The values in the table were not taken from experiment but calculated with MACE-MPA-0 in MACE: they gave the mean nearest-neighbour distance and surface energy of 16 films that contain magnesium.

| crystal | crystal structure | film | mean nearest-neighbour distance (Å) | surface energy (J/m²) |
|---|---|---|---|---|
| MgGeO3(001) | C2/c | 7.7 Å | 1.7974 | 1.207 |
| MgGeN2(11-20) | P3m1 | 12.8 Å | 1.8771 | 1.208 |
| MgZnCdO3(010) | Cm | 5.0 Å | 1.9587 | 0.971 |
| Mg2ZnO3(001) | Immm | 9.1 Å | 2.0521 | 1.906 |
| MgZn2O3(001) | Immm | 9.0 Å | 2.0827 | 1.404 |
| Mg5CdO6(100) | C2/m | 13.9 Å | 2.0870 | 2.055 |
| Mg3Br4F2(100) | I4/mmm | 11.8 Å | 2.2696 | 0.101 |
| MgCuS2(100) | C2/m | 13.3 Å | 2.3898 | 0.265 |
| Mg2SeS(11-20) | R3m | 6.2 Å | 2.4510 | 0.508 |
| MgZnSe2(10-10) | P6_3mc | 10.8 Å | 2.4612 | 0.442 |
| MgZn2Se3(010) | Imm2 | 18.3 Å | 2.4845 | 0.295 |
| Mg2PCl(11-20) | P-6m2 | 6.7 Å | 2.5227 | 0.288 |
| MgSe(110) | zinc blende | 8.4 Å | 2.5349 | 0.454 |
| MgTe(11-20) | wurtzite | 6.8 Å | 2.7610 | 0.301 |
| MgHg2Te3(100) | I-4m2 | 6.9 Å | 2.8040 | 0.162 |
| MgCd3HgTe5(100) | Imm2 | 7.0 Å | 2.8101 | 0.186 |

Reading down the column, we found the highest surface energy for Mg5CdO6(100) (2.055 J/m²) and the lowest surface energy for Mg3Br4F2(100) (0.101 J/m²). Crystals with a larger mean nearest-neighbour distance mostly had a lower surface energy, though the tendency was not strict. Comparing MgSe(110) with Mg3Br4F2(100) gave a counterexample. The mean nearest-neighbour distance of MgSe(110), 2.5349 Å, was larger than that of Mg3Br4F2(100), 2.2696 Å, whereas its surface energy, 0.454 J/m², was higher than the 0.101 J/m² found for Mg3Br4F2(100). For the 5 entries that contain oxygen, the mean surface energy came to 1.509 J/m², whereas the other entries gave 0.383 J/m².